## Band gaps for a set of crystals of space group P4mm that contain oxygen

Using the unnamed code with PBEsol, we calculated the band gaps of 9 crystals of space group P4mm that contain oxygen. The results are tabulated here. The mean atomic mass is not a calculated result but follows from the formula.

| crystal | mean atomic mass (u) | band gap (eV) |
|---|---|---|
| MgO | 20.2 | 4.62 |
| KNbO3 | 36.0 | 1.57 |
| SrTiO3 | 36.7 | 1.87 |
| SrZrO3 | 45.4 | 3.35 |
| CaCdO2 | 46.1 | 1.04 |
| BaTiO3 | 46.6 | 1.85 |
| PbTiO3 | 60.6 | 1.70 |
| BiFeO3 | 62.6 | 0.41 |
| Bi4I3BrO4 | 113.4 | 1.56 |

A higher mean atomic mass mostly goes with a smaller band gap, though not in every case. An exception is SrZrO3, whose mean atomic mass of 45.4 u exceeds that of KNbO3 (36.0 u), yet whose band gap (3.35 eV) is larger than that of KNbO3 (1.57 eV). The mean atomic mass barely separates SrZrO3 (45.4 u) from CaCdO2 (46.1 u), whereas the band gap does (3.35 eV versus 1.04 eV). We find the smallest band gap for BiFeO3, 0.41 eV, and the largest for MgO, 4.62 eV.